For 13 crystals of space group R3m, the table reports elastic constant C33 and elastic constant C11 as obtained from calculations with SevenNet-0. These calculations were carried out in SevenNet 0.13.0. The column of mean atomic masses is derived from the formulas, not from the calculations.

| crystal | C33 (GPa) | C11 (GPa) | mean atomic mass (u) |
|---|---|---|---|
| MgRuBiP | 88.1 | 34 | 91 |
| AlAuTeSe | 48.8 | 82 | 108 |
| GeSn3TeS7 | 72.3 | 54 | 65 |
| Li2Zn2PN | 128.8 | 83 | 32 |
| CaHfO2F2 | 180.4 | 216 | 48 |
| TiMoN | 483.1 | 438 | 53 |
| K5AuSeC | 10.2 | 17 | 60 |
| ZnCuSe2 | 85.7 | 83 | 72 |
| InAuTeSe | 28.8 | 48 | 130 |
| Hf2TiN2 | 209.2 | 310 | 87 |
| Al2Ga5As6P | 110.1 | 107 | 63 |
| BaSnO2F2 | 168.7 | 84 | 54 |
| GaAuTeSe | 54.5 | 69 | 118 |

The data show a tendency for the elastic constant C11 and the elastic constant C33 to move together. A crystal with a higher elastic constant C11 mostly has a higher elastic constant C33. A counterexample is found in AlAuTeSe and MgRuBiP. With 82 GPa against 34 GPa, AlAuTeSe has the higher elastic constant C11. With 48.8 GPa against 88.1 GPa, its elastic constant C33 is still lower than that of MgRuBiP.